**Crystals of space group Immm that contain carbon, with calculated lattice parameter b and volume per atom**

For 7 crystals of space group Immm that contain carbon we calculated the lattice parameter b and volume per atom with LDA, using VASP, and collected the results in the table below.

| crystal | b (Å) | volume per atom (Å³) |
|---|---|---|
| TaNb2C3 | 4.427 | 10.854 |
| ZrTi2C3 | 4.420 | 10.710 |
| Sc3CoC4 | 4.261 | 10.560 |
| TaNb2CN2 | 4.378 | 10.536 |
| HfTi2C3 | 4.392 | 10.527 |
| Ti2TaC3 | 4.329 | 10.121 |
| Ti2VC3 | 4.207 | 9.312 |

As a rule, the volume per atom is larger where the lattice parameter b is larger. This is a tendency, not a strict law. HfTi2C3 and Sc3CoC4 are an example where the tendency fails: the lattice parameter b of HfTi2C3 is larger (4.392 Å against 4.261 Å), and still its volume per atom, 10.527 Å³, is smaller than the 10.560 Å³ found for Sc3CoC4.

The 4 crystals that contain titanium have a mean volume per atom of 10.168 Å³. The others have a mean of 10.650 Å³. The volume per atom ranges from 9.312 Å³ for Ti2VC3 to 10.854 Å³ for TaNb2C3.